**Survey of density and volume per atom across crystals of three elements**

We consider 12 crystals of three elements. Their density and volume per atom were computed in the unnamed code at the PBEsol level and are listed below. The mean atomic mass depends only on the formula. It is therefore not an outcome of the calculations.

| crystal | structure | mean atomic mass (u) | density (g/cm³) | volume per atom (Å³) |
|---|---|---|---|---|
| SnPb3Te4 | C2/m | 156 | 7.90 | 32.8 |
| La6MgZn | P4/mmm | 115 | 6.37 | 30.1 |
| Al5As2P3 | Imm2 | 38 | 2.93 | 21.4 |
| Hf5GaSn3 | P6_3/mcm | 146 | 12.05 | 20.2 |
| ZrHfCu | C2/m | 111 | 9.99 | 18.5 |
| CrAuS2 | R-3m | 78 | 7.91 | 16.4 |
| Sc3GeC2 | P6_3/mmc | 39 | 4.24 | 15.1 |
| HfNbC | R3m | 94 | 10.57 | 14.8 |
| TaVO5 | Cm | 45 | 5.75 | 12.9 |
| Co2SiGe | P2_1/m | 55 | 7.57 | 12.0 |
| LuGaO3 | R-3 | 59 | 8.46 | 11.5 |
| NbVC2 | R-3m | 42 | 7.04 | 9.9 |

A trend is visible. Crystals with a higher density mostly show a higher mean atomic mass. Not every pair follows this. HfNbC has a density of 10.57 g/cm³, and SnPb3Te4 one of 7.90 g/cm³. The mean atomic mass of HfNbC is lower, however, at 94 u compared with 156 u. The atoms of SnPb3Te4 are heavier than those of HfNbC. Even so, SnPb3Te4 is less dense. Each atom takes up more room, with 32.8 Å³ against 14.8 Å³. This fully accounts for the difference. Among these crystals, the density of Hf5GaSn3 is highest, namely 12.05 g/cm³. That of Al5As2P3 is lowest, namely 2.93 g/cm³.